**Point defects in crystals that contain aluminium: defect formation energy, gap between filled and empty levels, outward shift of the neighbours and maximum atomic spin moment**

Below are the defect formation energy, gap between filled and empty levels, outward shift of the neighbours and maximum atomic spin moment of 11 point defects in crystals that contain aluminium, each obtained from a PBE calculation in Quantum ESPRESSO.

```
crystal,crystal structure,defect,defect formation energy (eV),gap between filled and empty levels (eV),mean outward shift of neighbours (Å),max. spin moment of an atom (μB)
AlP,zinc blende,"Al-on-P antisite, cell of 54 atoms",5.52,0.00,0.15,0.265
LaAlO3,I4/mcm,"Al vacancy, cell of 39 atoms",11.79,0.00,0.12,0.203
La3Al2GaO9,P-3m1,"Al vacancy, cell of 44 atoms",11.52,0.00,0.13,0.335
LaYAl2O6,R32,"La vacancy, cell of 39 atoms",12.37,0.00,0.07,0.296
RbAlSiO4,P6_3,"Si vacancy, cell of 41 atoms",15.69,0.00,0.27,0.712
AlGa2As2P,I-4m2,"Ga vacancy, +2% biaxial strain in the (001) plane, cell of 29 atoms",3.91,0.00,-0.09,0.096
AlB2N3,Cmc2_1,"Al vacancy, cell of 47 atoms",5.80,0.00,0.06,0.334
Al2O3,R3m,"Al vacancy (6-fold site), cell of 34 atoms",10.91,0.00,0.25,0.447
InAlN2,R3m,"Al vacancy, cell of 27 atoms",8.10,0.06,0.39,0.447
Al2SiO5,Pnma,"Si vacancy, cell of 31 atoms",14.60,0.20,0.15,0.884
CaAlF5,C2/c,"F vacancy (site 1 of 3), cell of 27 atoms",6.65,0.97,-0.05,0.057
```

Of all entries, the Al vacancy in InAlN2 shows the largest outward shift of the neighbours (0.39 Å) and the Ga vacancy in AlGa2As2P the smallest outward shift of the neighbours (−0.09 Å). In most cases, the maximum atomic spin moment is larger where the outward shift of the neighbours is larger. One case against the trend: for the Al vacancy in InAlN2 the outward shift of the neighbours is 0.39 Å and the maximum atomic spin moment is 0.447 μB, for the Si vacancy in Al2SiO5 the outward shift of the neighbours is 0.15 Å and the maximum atomic spin moment is 0.884 μB. The larger outward shift of the neighbours here comes with the smaller maximum atomic spin moment. The defects considered are neutral, and atoms are exchanged with the pure elements.